Below are band gap, bulk modulus and mean nearest-neighbour distance of 8 crystals that contain caesium. All values were calculated with PBEsol in VASP 6.6.1.

| crystal | structure | band gap (eV) | bulk modulus (GPa) | mean nearest-neighbour distance (Å) |
|---|---|---|---|---|
| CsKBi2O6 | Fm-3m | 0.0 | 97.1 | 2.315 |
| Cs2VPbI6 | Fm-3m | 0.5 | 21.8 | 3.106 |
| Cs2VPbBr6 | Fm-3m | 0.6 | 27.6 | 2.890 |
| Cs2VPbCl6 | Fm-3m | 0.7 | 32.8 | 2.736 |
| CsMg4P3 | P4/mmm | 1.3 | 31.7 | 2.710 |
| CsRbHfI6 | F-43m | 2.0 | 11.2 | 3.098 |
| Cs2AlInCl6 | Fm-3m | 2.7 | 23.2 | 2.682 |
| Cs3HF2 | Immm | 3.2 | 19.2 | 2.984 |

The mean nearest-neighbour distance and the bulk modulus tend to move in opposite directions: a larger mean nearest-neighbour distance mostly comes with a lower bulk modulus. An exception: Cs2VPbCl6 has a larger mean nearest-neighbour distance than Cs2AlInCl6 (2.736 Å against 2.682 Å), while its bulk modulus is higher (32.8 GPa against 23.2 GPa). CsKBi2O6 has the highest bulk modulus in the table, 97.1 GPa, and CsRbHfI6 the lowest, 11.2 GPa. PBEsol tends to give band gaps smaller than those measured.